Point defects in crystals that contain nickel: maximum shift of a host atom, outward shift of the neighbours and defect formation energy

Each row gives one of 12 point defects in crystals that contain nickel, with the maximum shift of a host atom, outward shift of the neighbours and defect formation energy calculated with LDA in the unnamed code.

| crystal | crystal structure | defect | max. shift of a host atom (Å) | mean outward shift of neighbours (Å) | defect formation energy (eV) |
|---|---|---|---|---|---|
| CaHfNi2C2 | P-4m2 | Hf vacancy, cell of 23 atoms | 0.12 | 0.02 | 5.99 |
| LaNiSi | I4_1md | La vacancy, cell of 29 atoms | 0.07 | 0.01 | 4.43 |
| Hf3Ni2Si3 | Cmcm | Hf vacancy (16-fold site), cell of 47 atoms | 0.14 | -0.02 | 4.14 |
| CoNi3Si8 | P4/mmm | Co vacancy, cell of 47 atoms | 0.08 | -0.08 | 3.63 |
| NiPdSi | P-62m | Si-on-Ni antisite, cell of 27 atoms | 0.25 | 0.21 | 2.51 |
| NiRuSi2 | P2_1 | Ru vacancy, cell of 31 atoms | 0.17 | -0.07 | 2.17 |
| FeCoNi | Imm2 | Fe vacancy, cell of 26 atoms | 0.10 | -0.02 | 1.98 |
| TiNi5 | F-43m | Ni vacancy (6-fold site), cell of 23 atoms | 0.17 | -0.13 | 1.50 |
| ZrNi5 | F-43m | Ni vacancy (6-fold site), cell of 23 atoms | 0.07 | -0.06 | 1.36 |
| MnCoNi3Pt3 | P-4m2 | Pt-on-Ni antisite (next to 2 Co, 2 Mn, 2 Ni and 6 Pt), cell of 32 atoms | 0.06 | 0.04 | 0.09 |
| Fe3CoNiPt | P3m1 | Co-on-Fe antisite (next to 3 Co, 6 Fe, 3 Ni and 2 Pt), cell of 36 atoms | 0.01 | 0.00 | -0.07 |
| FeCoNi2B4 | Pm | Fe-on-Ni antisite (site 2 of 2), cell of 32 atoms | 0.05 | -0.03 | -0.53 |

The largest outward shift of the neighbours is found for the Si-on-Ni antisite in NiPdSi and the smallest for the Ni vacancy in TiNi5, with 0.21 Å and -0.13 Å. The defect formation energy does not follow the outward shift of the neighbours in any clear way here. Each defect is neutral, and its energy is for atoms exchanged with the pure elements.